For 8 crystals with the half-Heusler structure, the maximum atomic spin moment and Fermi velocity were calculated with LDA using SIESTA 5.4.2, and the results are collected in the following table. All structures entering these calculations had previously been relaxed with PBEsol.

| crystal | max. spin moment of an atom (μB) | mean Fermi velocity (×10⁵ m/s) |
|---|---|---|
| MnNiSb | 3.73 | 7.809 |
| AlCoPt | 1.58 | 2.143 |
| AlCoRu | 1.44 | 2.086 |
| CoMoSi | 0.00 | 1.795 |
| VNiP | 1.43 | 1.780 |
| VPtSi | 0.96 | 1.715 |
| HfCoSi | 0.31 | 1.633 |
| AlCoNi | 1.17 | 1.620 |

- The maximum atomic spin moment and the Fermi velocity broadly rise together. Where the maximum atomic spin moment is larger, the Fermi velocity is usually higher too.
- The trend does not hold for every pair. For AlCoNi the maximum atomic spin moment is 1.17 μB, larger than the 0.00 μB of CoMoSi, but the Fermi velocity of AlCoNi is 1.620 ×10⁵ m/s, which is lower than the 1.795 ×10⁵ m/s found for CoMoSi.
- Among all entries, the highest Fermi velocity is found for MnNiSb and the lowest Fermi velocity for AlCoNi, with values of 7.809 ×10⁵ m/s and 1.620 ×10⁵ m/s respectively.
- For the 5 crystals that contain cobalt, the Fermi velocity averages 1.855 ×10⁵ m/s. The remaining entries average 3.768 ×10⁵ m/s.